Below are the minimum optical phonon frequency, lattice parameter a and maximum zone-centre phonon frequency without LO shift of 9 crystals of space group P3m1 that contain carbon. None of these values is measured: each was calculated with PET-OMAD-S, using UPET 0.3.1.

| crystal | min. optical phonon at Γ (cm⁻¹) | a (Å) | max. phonon at Γ, no LO shift (cm⁻¹) |
|---|---|---|---|
| Si3Pb3C2 | -297.3 | 4.02 | 553.50 |
| Ge9Sn4C3 | 26.6 | 3.84 | 620.42 |
| NbSi5Ge3C3 | -40.2 | 3.42 | 750.79 |
| ZrHf2CN2 | 101.8 | 3.22 | 624.36 |
| NbSi2SnC2 | 34.9 | 3.17 | 875.00 |
| HfTaWC3 | 99.0 | 3.17 | 689.05 |
| Ge5C3 | 35.1 | 3.16 | 737.22 |
| Ta4VWC6 | 66.3 | 3.10 | 708.39 |
| TiNbC | 212.2 | 3.07 | 629.61 |

Si3Pb3C2 has the largest lattice parameter a in the table, at 4.02 Å, whereas the smallest lattice parameter a belongs to TiNbC, at 3.07 Å. Crystals with a larger lattice parameter a tend to have a lower minimum optical phonon frequency, although the trend is not perfect. Compare ZrHf2CN2 with Ge5C3: ZrHf2CN2 has the larger lattice parameter a (3.22 Å against 3.16 Å) but the higher minimum optical phonon frequency (101.8 cm⁻¹ against 35.1 cm⁻¹).

When reading the phonon frequencies, treat any negative value as an imaginary frequency. Such a frequency indicates that this form of the structure is not stable.